## Calculated values: minimum direct gaps of crystals that contain antimony

The table below lists the minimum direct gaps of 7 crystals that contain antimony, calculated with WC in FLEUR MaX-R8.1. Structural relaxation preceded the calculations and was carried out with PBEsol. Values of the mean atomic mass come from the chemical formula alone and are not outputs of the calculations.

```
crystal           minimum direct gap (eV)  mean atomic mass (u)
SrMg2Sb2 (P-3m1)                     1.54                 75.95
Ca4Sb2O (I4/mmm)                     1.11                 59.98
Al3Sb2As (Imm2)                      1.06                 66.56
K3Sb (Fm-3m)                         0.88                 59.76
B2SbAs (P-4m2)                       0.83                 54.58
Al2GaSbP2 (Imm2)                     0.67                 51.23
K3Sb (P6_3/mmc)                      0.47                 59.76
```

There is a general tendency for the mean atomic mass to be higher when the minimum direct gap is larger. Compared with K3Sb (P6_3/mmc), B2SbAs has a larger minimum direct gap (0.83 eV versus 0.47 eV) but a lower mean atomic mass (54.58 u versus 59.76 u), contrary to the general pattern. Of the crystals listed, SrMg2Sb2 has the largest minimum direct gap, at 1.54 eV, and K3Sb (P6_3/mmc) has the smallest, at 0.47 eV.